## Worked example: gap between filled and empty levels, change in volume per atom and substitution energy of arsenic-doped crystals

Below you will find 9 arsenic-doped crystals, together with their gap between filled and empty levels, change in volume per atom and substitution energy. These numbers were calculated using the unnamed plane-wave code and r2SCAN+D4.

<table>
<tr><th>crystal</th><th>crystal structure</th><th>defect</th><th>gap between filled and empty levels (eV)</th><th>change in volume (%)</th><th>substitution energy (eV)</th></tr>
<tr><td>Sr2Ca2BiSbO</td><td>I4mm</td><td>As-doped, cell of 35 atoms</td><td>1.18</td><td>-1.52</td><td>-0.60</td></tr>
<tr><td>Ga2TeSe2</td><td>I4_1md</td><td>As-doped, cell of 30 atoms</td><td>0.65</td><td>-0.65</td><td>1.32</td></tr>
<tr><td>GaS</td><td>R-3m</td><td>As-doped, +2.4% biaxial strain in the (0001) plane, cell of 64 atoms</td><td>0.00</td><td>-0.66</td><td>1.72</td></tr>
<tr><td>InN</td><td>wurtzite</td><td>As-doped, cell of 48 atoms</td><td>0.00</td><td>-0.50</td><td>2.08</td></tr>
<tr><td>Ga2S3</td><td>Cc</td><td>As-doped, cell of 40 atoms</td><td>0.42</td><td>0.74</td><td>2.12</td></tr>
<tr><td>CuInS2</td><td>I-42d</td><td>As-doped, cell of 32 atoms</td><td>0.57</td><td>2.26</td><td>2.72</td></tr>
<tr><td>BaAl2Se2S2</td><td>Cccm</td><td>As-doped, cell of 28 atoms</td><td>0.62</td><td>0.79</td><td>3.09</td></tr>
<tr><td>Sr5TeSe4</td><td>I4/m</td><td>As-doped, cell of 40 atoms</td><td>0.47</td><td>0.30</td><td>3.11</td></tr>
<tr><td>BN</td><td>wurtzite</td><td>As-doped, cell of 72 atoms</td><td>4.58</td><td>3.26</td><td>9.96</td></tr>
</table>

In most cases, a crystal whose change in volume per atom is larger also has a higher substitution energy. Compared with As-doped Sr5TeSe4, As-doped CuInS2 has the larger change in volume per atom (2.26 % against 0.30 %), yet its substitution energy of 2.72 eV is lower than the 3.11 eV of As-doped Sr5TeSe4. The defect energies are for neutral defects, with atoms exchanged with the pure elements.